**Crystals of four elements, with calculated density and mean nearest-neighbour distance**

The unnamed code was used to calculate the density and mean nearest-neighbour distance of 8 crystals of four elements with PBEsol, and the results were entered in the table.

| crystal | density (g/cm³) | mean nearest-neighbour distance (Å) |
|---|---|---|
| GaAuPd2Sn (P3m1) | 11.00 | 2.603 |
| V4Fe4Bi3As (P-43m) | 9.83 | 2.459 |
| ZrZn4Sb2As2 (P4/mmm) | 6.32 | 2.649 |
| MnCoCS (Pmn2_1) | 6.20 | 1.979 |
| AlGa2InAs4 (R3m) | 5.01 | 2.478 |
| Ba2Al3InO8 (P3) | 4.52 | 1.924 |
| Be4CdSe2S3 (R3m) | 3.91 | 2.152 |
| Li2VAlO4 (Pmmn) | 3.34 | 1.866 |

Of the crystals listed, GaAuPd2Sn had the highest density, 11.00 g/cm³, and Li2VAlO4 had the lowest density, 3.34 g/cm³. Crystals with a larger mean nearest-neighbour distance tended to have a higher density as well. The tendency did not hold for ZrZn4Sb2As2 and GaAuPd2Sn. With a larger mean nearest-neighbour distance (2.649 Å against 2.603 Å), ZrZn4Sb2As2 nevertheless had the lower density of the two (6.32 g/cm³ against 11.00 g/cm³). The mean nearest-neighbour distance was almost equal for V4Fe4Bi3As (2.459 Å) and AlGa2InAs4 (2.478 Å), whereas the density was distinctly different (9.83 g/cm³ and 5.01 g/cm³).